The table lists the effective hole mass and band gap of 7 crystals that contain cadmium, all calculated with PBE+D3 in CP2K 2026.2. Before these calculations, all structures had been relaxed with r2SCAN.

```
crystal,hole mass (mₑ),band gap (eV)
Cd2HF3 (Pn-3m),0.83,2.810
Cd4H5F3 (P-43m),0.44,0.831
Cd3SeS2 (R3),0.27,0.883
Cd4Te3Se (I-42m),0.14,0.576
Mg2ZnCd2HgTe6 (P1),0.21,0.898
CdSi2SnO7 (C2),1.84,2.899
Ga2CdSe4 (I-4),0.33,1.459
```

Of the crystals in the table, CdSi2SnO7 had the largest effective hole mass, at 1.84 mₑ, and Cd4Te3Se the smallest, at 0.14 mₑ. The effective hole mass tended to follow the band gap. Crystals whose band gap was larger generally showed a larger effective hole mass. One counterexample was Mg2ZnCd2HgTe6, whose band gap of 0.898 eV was larger than that of Cd4H5F3, at 0.831 eV. Its effective hole mass, 0.21 mₑ, was nevertheless smaller than the 0.44 mₑ found for Cd4H5F3.